The volume per atom and density listed here for 14 crystals of space group Immm are calculated values. We obtained them with PBE in VASP 6.6.1. Keep in mind that the mean atomic mass is fixed by the formula alone and is not a calculated result.

```
crystal   volume per atom (Å³)  density (g/cm³)  mean atomic mass (u)
GaSb                      23.9              6.7                 95.74
Sn                        28.1              7.0                118.71
YSe2                      26.0              5.3                 82.28
Mn3B4                      8.0              6.2                 29.72
TiB2                      11.3              3.4                 23.16
BaZr2O3                   14.9              6.8                 61.30
AlGa2As3                  22.8              4.8                 65.20
Mg2Cl                     24.3              1.9                 28.02
Ag                        17.9             10.0                107.87
Be2Sb                     16.6              4.7                 46.59
HfC5                      13.7              4.8                 39.76
InSbTe3                   35.1              5.9                123.88
GaInSe                    30.8              4.7                 87.84
In3Sb                     28.2              6.9                116.55
```

The density ranges from 1.9 g/cm³ for Mg2Cl to 10.0 g/cm³ for Ag. Across the table, a higher density tends to go with a higher mean atomic mass. Mn3B4 and GaInSe go against this tendency. Mn3B4 has the higher density of the two (6.2 g/cm³ against 4.7 g/cm³), yet its mean atomic mass (29.72 u) is lower than that of GaInSe (87.84 u). With a volume per atom of 30.8 Å³ against 8.0 Å³, GaInSe is less dense than Mn3B4 even though its atoms are heavier on average. A nearly equal density does not mean a similar mean atomic mass. BaZr2O3 has 6.8 g/cm³ and 61.30 u, In3Sb has 6.9 g/cm³ and 116.55 u.